## Crystals of space group Cmcm that contain cadmium: calculated volume per atom, maximum atomic spin moment and formation energy

This table holds the volume per atom, maximum atomic spin moment and formation energy that I calculated for 8 crystals of space group Cmcm that contain cadmium. The calculations were done with PBE in VASP.

| crystal | volume per atom (Å³) | max. spin moment of an atom (μB) | formation energy (eV/atom) |
|---|---|---|---|
| Y5CdFe5 | 20.7 | 1.75 | −0.020 |
| CdIrO3 | 11.8 | 0.43 | −0.771 |
| Ba4Cr2Cd3As6 | 27.7 | 3.83 | −0.587 |
| CdFe6Ge6 | 14.1 | 1.94 | −0.031 |
| Ga2Cd3Fe2Ni3 | 15.5 | 2.46 | −0.017 |
| Mn4InCd9 | 20.5 | 3.55 | 0.210 |
| CaCd3Ni2 | 19.6 | 0.00 | −0.123 |
| Ba4Mn2Cd3As6 | 27.8 | 4.00 | −0.626 |

The largest value of maximum atomic spin moment in this set, 4.00 μB, is that of Ba4Mn2Cd3As6. The smallest, 0.00 μB, is that of CaCd3Ni2. Sorting by maximum atomic spin moment shows a tendency: the crystals with a larger maximum atomic spin moment mostly have a larger volume per atom. An exception is CdFe6Ge6: its maximum atomic spin moment (1.94 μB) is larger than that of CaCd3Ni2 (0.00 μB), yet its volume per atom (14.1 Å³) is smaller than that of CaCd3Ni2 (19.6 Å³). Whether every crystal listed here can actually be made is not settled by calculations of this kind. Some are known only on paper.